# Calculated density of states near the Fermi level and net spin moment per atom of crystals that contain sulfur

This entry collects the density of states near the Fermi level and net spin moment per atom of 8 crystals that contain sulfur. The values are results of r2SCAN calculations performed with VASP. These calculations start from structures that had been relaxed with PBEsol. The column of mean atomic mass is derived from the chemical formulae rather than from the calculations.

| crystal | structure | DOS within 0.2 eV of the Fermi level (states/eV per atom) | mean atomic mass (u) | net moment per atom (μB) |
|---|---|---|---|---|
| BaTi2Sb2S | P4/mmm | 0.55 | 85 | 0.41 |
| Fe4Te3S | Pmm2 | 0.65 | 80 | 1.23 |
| Co3Si2SeS | R3m | 0.27 | 49 | 0.14 |
| LaFeS3 | cubic perovskite | 0.55 | 58 | 0.65 |
| Co3Ge2S2 | R-3m | 0.30 | 55 | 0.14 |
| MnCr3S4 | P2/m | 0.55 | 42 | 1.61 |
| Sr2IrS2O2 | I4/mmm | 0.42 | 66 | 0.14 |
| BaVSO2 | Pmm2 | 0.24 | 50 | 0.20 |

The density of states near the Fermi level generally increases with the net spin moment per atom. Where the net spin moment per atom is larger, the density of states near the Fermi level is for the most part higher too. Compare BaVSO2 and Co3Ge2S2: the net spin moment per atom is larger for BaVSO2 (0.20 μB against 0.14 μB), whereas the density of states near the Fermi level of BaVSO2 is lower (0.24 states/eV per atom against 0.30 states/eV per atom). This does not follow the tendency.